# Maximum atomic spin moment and formation energy of crystals that contain oxygen

Logged here are 8 crystals that contain oxygen with their maximum atomic spin moment and formation energy, computed at the PBEsol level using Quantum ESPRESSO 7.5.

| crystal | max. spin moment of an atom (μB) | formation energy (eV/atom) |
|---|---|---|
| Ba3ZrOsO7 (I4mm) | 0.113 | -2.609 |
| La2TiGaO6 (R-3) | 0.556 | -3.020 |
| Mg2RuO4 (Cmce) | 1.044 | -1.728 |
| Sr2VSbO6 (Fm-3m) | 1.465 | -2.378 |
| LiMgMn3ZnO8 (R3m) | 2.198 | -1.970 |
| Li2VMn3O8 (R-3m) | 2.236 | -2.033 |
| Ca6Ti2CoNiO12 (R32) | 2.459 | -2.671 |
| Ba2TaFeO6 (Fm-3m) | 3.815 | -2.675 |

The formation energy is highest for Mg2RuO4 (-1.728 eV/atom) and lowest for La2TiGaO6 (-3.020 eV/atom). Sorting by maximum atomic spin moment does not bring the formation energy into any recognisable order here.